**Computed degree of spin polarisation near the Fermi level and maximum atomic spin moment across crystals that contain iron**

The table below lists the calculated degree of spin polarisation near the Fermi level and maximum atomic spin moment of 13 crystals that contain iron. All values were obtained with r2SCAN in the unnamed plane-wave code. The crystal structures used here had been relaxed beforehand with PBE.

| crystal | structure | degree of spin polarisation (%) | max. spin moment of an atom (μB) |
|---|---|---|---|
| MnFeGe2 | P2_1 | 6.70 | 2.71 |
| FeNiB2 | I-4m2 | 14.76 | 1.63 |
| Mn3Fe3Sn2 | P-6m2 | 34.12 | 3.12 |
| Fe3Si | Fm-3m | 40.26 | 2.64 |
| Fe3Co2 | R-3m | 41.31 | 2.88 |
| Fe2Ni5Pt | Pmmm | 50.54 | 3.30 |
| FeCoB2 | P2_1/m | 54.03 | 1.63 |
| Fe5Ni4Pt | Pmmm | 54.04 | 3.08 |
| FeO | P4_2/mmc | 55.28 | 3.30 |
| Fe2Co3Pt3 | R3m | 59.31 | 3.12 |
| Fe4Pd3 | R-3m | 67.40 | 3.10 |
| FeCo9 | Amm2 | 68.47 | 2.85 |
| HfFeGe | P-62m | 72.39 | 2.35 |

FeCoB2 and Fe5Ni4Pt have nearly the same degree of spin polarisation near the Fermi level (54.03 % and 54.04 %), but their maximum atomic spin moment differs clearly: 1.63 μB against 3.08 μB. In this table, the degree of spin polarisation near the Fermi level and the maximum atomic spin moment show no clear relation to each other.